A table of volume per atom and density for crystals that contain gallium

For this exercise we take 10 crystals that contain gallium and tabulate their volume per atom and density, values that were calculated with MACE-MPA-0 using MACE. Note that the column for the mean atomic mass comes from the formula alone and not from the calculations.

```
crystal            volume per atom (Å³)  mean atomic mass (u)  density (g/cm³)
AlGa2P3 (I-4m2)                    20.8                 43.23            3.444
GaB2P3 (P3m1)                      14.2                 30.71            3.585
AlGa2As3 (P6_3mc)                  23.6                 65.20            4.579
Ga3InSbP3 (R3m)                    24.4                 67.33            4.582
Al2Ga5InAs8 (Cm)                   24.3                 69.80            4.774
GaIn3Te2S2 (F222)                  29.6                 91.69            5.141
Ga4InSb4As (R3m)                   29.9                 95.57            5.308
GdGa3O6 (Cm)                       12.6                 46.24            6.106
GaInN2 (P-6m2)                     13.6                 53.14            6.506
LuGaAg2O4 (C2/m)                   14.1                 65.55            7.707
```

If we order the crystals by volume per atom, the mean atomic mass mostly increases along the list, so a larger volume per atom tends to come with a higher mean atomic mass. One exception is AlGa2P3 compared with GaInN2. Its volume per atom of 20.8 Å³ exceeds the 13.6 Å³ of GaInN2, while its mean atomic mass of 43.23 u is lower than the 53.14 u of GaInN2. If we split the table, the 3 crystals that contain arsenic come to a mean volume per atom of 25.9 Å³, and the remaining ones to 18.5 Å³. The volume per atom ranges from 12.6 Å³ for GdGa3O6 up to 29.9 Å³ for Ga4InSb4As.